The data set covers 11 crystals that contain tellurium. Their formation energy, mean nearest-neighbour distance and density are computed values, from PET-MAD-S 1.6 calculations run in UPET.

```
crystal             formation energy (eV/atom)  mean nearest-neighbour distance (Å)  density (g/cm³)
Zn3Cd2Te4Se (Imm2)                      -0.617                                 2.66            5.626
Zn3Te2Se (C222)                         -0.671                                 2.54            5.537
MgHg2Te2Se (P3m1)                       -0.536                                 2.72            6.410
GaAuTe2 (I-42d)                         -0.272                                 2.67            7.211
Mg3Zn3Te5Se (P3m1)                      -0.843                                 2.66            4.546
GaCuTeS (Aem2)                          -0.459                                 2.39            5.318
MgAlInTe2S2 (C2)                        -0.940                                 2.43            3.951
In2SnTe2S2 (I-4m2)                      -0.361                                 2.65            5.683
GaCuTe2 (I4/mcm)                         0.097                                 2.79            6.687
Ga3InTe4 (I-42m)                        -0.265                                 2.87            5.756
Zn5Te4S (R3m)                           -0.634                                 2.55            5.408
```

On the whole, formation energy and density rise together: where the formation energy is higher, the density tends to be higher as well. One counter-example is GaCuTeS, whose formation energy of -0.459 eV/atom is higher than the -0.617 eV/atom of Zn3Cd2Te4Se. Even so, its density is lower, at 5.318 g/cm³ compared with 5.626 g/cm³. A further case is In2SnTe2S2, whose formation energy (-0.361 eV/atom) is higher than that of MgHg2Te2Se (-0.536 eV/atom) but whose density (5.683 g/cm³) is lower than that of MgHg2Te2Se (6.410 g/cm³). Splitting the table, the 4 crystals that contain gallium average -0.225 eV/atom in formation energy, and the remainder -0.657 eV/atom. The highest formation energy in the table belongs to GaCuTe2 (0.097 eV/atom), and the lowest to MgAlInTe2S2 (-0.940 eV/atom). Please bear in mind that some of these crystals exist only on paper, and calculations like these do not show which can be made.